# Calculated band gaps for crystals that contain gallium

Below, the band gaps of 10 crystals that contain gallium are shown. These values were obtained from PBE+U calculations in VASP. For the structures, an earlier relaxation with PBEsol was used. The column of mean atomic mass comes from the formula, not from the calculations.

```
crystal	structure	band gap (eV)	mean atomic mass (u)
GaTlSe2	R-3m	0.0	108.01
Gd2GaAu2Sb	P-6m2	0.0	149.99
GaIn3O6	R3	1.5	51.02
ZnGa2Se4	Ama2	0.9	74.39
TiGaO3	R3c	0.0	33.12
GaInCu2O4	P-3m1	1.0	46.95
Li12Ga4SO11	Amm2	1.8	20.37
Gd2GaAu2Bi	P-6m2	0.0	164.52
ScGa2Cu3O6	C2/m	1.7	39.25
GaFe3O6	R3	2.0	33.33
```

Averaged over the 6 crystals that contain oxygen, the band gap is 1.3 eV. Averaged over the others, it is 0.2 eV. A tendency is seen between band gap and mean atomic mass. Where the band gap is larger, the mean atomic mass is mostly lower. One exception is GaIn3O6 compared with TiGaO3: GaIn3O6 has the larger band gap of the two (1.5 eV against 0.0 eV), yet its mean atomic mass is higher (51.02 u against 33.12 u).

Whether each of these crystals can actually be made is not shown by such calculations. Some are known only on paper.